Distance to the site's neighbours and substitution energy of indium-doped crystals: calculated values

The table below lists the distance to the site's neighbours and substitution energy of 16 indium-doped crystals. All values were calculated with PET-OMat-S in UPET 0.3.1.

```
crystal     crystal structure                             defect  mean distance to neighbours (Å)  substitution energy (eV)
GeSb2Te4                    –  In-doped, sheet, cell of 28 atoms                           3.0795                      -0.5
Al2NiAgRu                I4mm         In-doped, cell of 25 atoms                           2.9185                      -0.2
SnSb2Te4                    –  In-doped, sheet, cell of 28 atoms                           3.1435                       0.0
Sn                     I4/mmm         In-doped, cell of 32 atoms                           3.5586                       0.0
AlAgTe2                 I-42d         In-doped, cell of 40 atoms                           2.8370                       0.3
SiGe2Sn                   R3m         In-doped, cell of 28 atoms                           2.6116                       0.3
Ge5Sn                    P3m1         In-doped, cell of 24 atoms                           2.6235                       0.3
PbSe                rock salt         In-doped, cell of 32 atoms                           3.0321                       0.4
Ga2NiS4                     –  In-doped, sheet, cell of 28 atoms                           2.4741                       0.5
Ba2AgSi3                 Fddd         In-doped, cell of 24 atoms                           2.6407                       0.5
ZnAl2                   P-3m1         In-doped, cell of 24 atoms                           2.9326                       0.8
Zn7TeSe2S4                R3m         In-doped, cell of 42 atoms                           2.6273                       1.1
GaAl3N4                  P3m1         In-doped, cell of 32 atoms                           2.0999                       1.8
GeSnO4                   Cmmm         In-doped, cell of 24 atoms                           2.1524                       1.9
Al3Cu2                  P-3m1         In-doped, cell of 30 atoms                           2.8311                       2.5
Si3Ge3N8                   C2         In-doped, cell of 28 atoms                           2.1077                       3.8
```

In general, the distance to the site's neighbours tends to be smaller where the substitution energy is higher. One deviation concerns In-doped ZnAl2 and In-doped SiGe2Sn. The substitution energy is higher for In-doped ZnAl2, at 0.8 eV against 0.3 eV, but the distance to the site's neighbours of In-doped ZnAl2, 2.9326 Å, is larger than that of In-doped SiGe2Sn, 2.6116 Å. A further exception is found for In-doped Al3Cu2 and In-doped Ga2NiS4: In-doped Al3Cu2 has the higher substitution energy of the two (2.5 eV against 0.5 eV), yet its distance to the site's neighbours of 2.8311 Å is larger than that of In-doped Ga2NiS4 (2.4741 Å). The distance to the site's neighbours ranges from 2.0999 Å for In-doped GaAl3N4 to 3.5586 Å for In-doped Sn.